**The surface energy and mean nearest-neighbour distance of films that contain cadmium**

The 14 films that contain cadmium in the table below are compared by their surface energy and mean nearest-neighbour distance. Every entry is a calculated value, obtained with PET-MAD-S 1.6 as implemented in UPET.

| crystal | crystal structure | film | surface energy (J/m²) | mean nearest-neighbour distance (Å) |
|---|---|---|---|---|
| MgCd3O4(010) | Amm2 | 12.9 Å | 0.9 | 2.05 |
| Cd2SnO4(010) | Pbam | 5.0 Å | 1.1 | 2.09 |
| SrCdF4(11-20) | R-3m | 5.9 Å | 0.6 | 2.31 |
| ZnCdPF(11-20) | P-6m2 | 8.1 Å | 0.3 | 2.32 |
| CdCu2GeSe4(100) | I-42m | 8.6 Å | 0.7 | 2.35 |
| ZnCdSe2(11-20) | P3m1 | 6.2 Å | 0.4 | 2.46 |
| CdS(110) | zinc blende | 14.5 Å | 0.5 | 2.50 |
| In2CdSe4(101) | I-42m | 5.3 Å | 0.5 | 2.51 |
| Cd3Se2S(100) | Imm2 | 6.5 Å | 0.4 | 2.53 |
| Zn2CdTe2Se(11-20) | P3m1 | 6.4 Å | 0.3 | 2.54 |
| MgCdSe2(11-20) | R3m | 6.5 Å | 0.5 | 2.55 |
| Cd2AsBr(11-20) | P3m1 | 4.5 Å | 0.2 | 2.56 |
| CaCdAsCl(11-20) | P-6m2 | 4.7 Å | 0.2 | 2.62 |
| Cd2HgTe2Se(11-20) | P3m1 | 6.8 Å | 0.3 | 2.70 |

Of all the entries, Cd2HgTe2Se(11-20) shows the largest mean nearest-neighbour distance and MgCd3O4(010) the smallest: 2.70 Å against 2.05 Å. The table points to an inverse tendency: the surface energy mostly declines as the mean nearest-neighbour distance grows. The trend fails for MgCdSe2(11-20) against ZnCdPF(11-20): MgCdSe2(11-20) leads in mean nearest-neighbour distance (2.55 Å against 2.32 Å), but its surface energy is higher (0.5 J/m² against 0.3 J/m²).